### Defect formation energy and density of states near the Fermi level across a set of point defects in crystals that contain hafnium

The table covers 13 point defects in crystals that contain hafnium. For each one it lists the defect formation energy and density of states near the Fermi level, as calculated in VASP with PBE+D3(BJ).

```
crystal       crystal structure                                               defect  defect formation energy (eV)  DOS within 0.4 eV of the Fermi level (states/eV per atom)
ZrHfTa2S8                  P2/m  S vacancy (next to 2 Hf and 1 Ta), cell of 23 atoms                         3.995                                                       0.47
HfTi4Se10                 P-3m1           Se vacancy (site 2 of 5), cell of 44 atoms                         2.397                                                       0.38
ZrHfTe2Se2                 P2/m                         Zr vacancy, cell of 23 atoms                         5.002                                                       0.37
ZrHfTeS3                   P3m1            S vacancy (site 2 of 3), cell of 23 atoms                         4.012                                                       0.36
HfNb2SnS8                  P3m1                    Nb interstitial, cell of 49 atoms                        -1.347                                                       0.36
Hf3NbS8                    P2/m    Nb-on-Hf antisite (site 1 of 3), cell of 24 atoms                         1.967                                                       0.36
HfTeS                      P3m1           Te vacancy (site 4 of 4), cell of 35 atoms                         2.639                                                       0.36
Hf2Te3Se                   P3m1           Te vacancy (site 3 of 3), cell of 23 atoms                         1.315                                                       0.34
HfNbS4                    P-3m1           S vacancy (next to 3 Nb), cell of 23 atoms                         2.686                                                       0.32
Hf3Ti2Te4Se6               P3m1           Hf vacancy (site 3 of 3), cell of 44 atoms                         4.368                                                       0.31
Hf3TaTeSe7                 P3m1           Se vacancy (site 2 of 7), cell of 35 atoms                         2.644                                                       0.29
Hf2Te2SeS                    Cm                         Se vacancy, cell of 35 atoms                         3.199                                                       0.27
HfTiSe2S2                  P2/m                  Ti-on-Hf antisite, cell of 24 atoms                         0.820                                                       0.21
```

If we sort the table by defect formation energy, the Zr vacancy in ZrHfTe2Se2 comes out on top with 5.002 eV and the Nb interstitial in HfNb2SnS8 at the bottom with -1.347 eV. For this set of crystals, density of states near the Fermi level and defect formation energy appear to be unrelated. Averaged over the 3 crystals that contain zirconium, the defect formation energy is 4.336 eV, compared with 2.069 eV for the remaining ones. The defect energies assume neutral defects and atoms exchanged with the pure elements.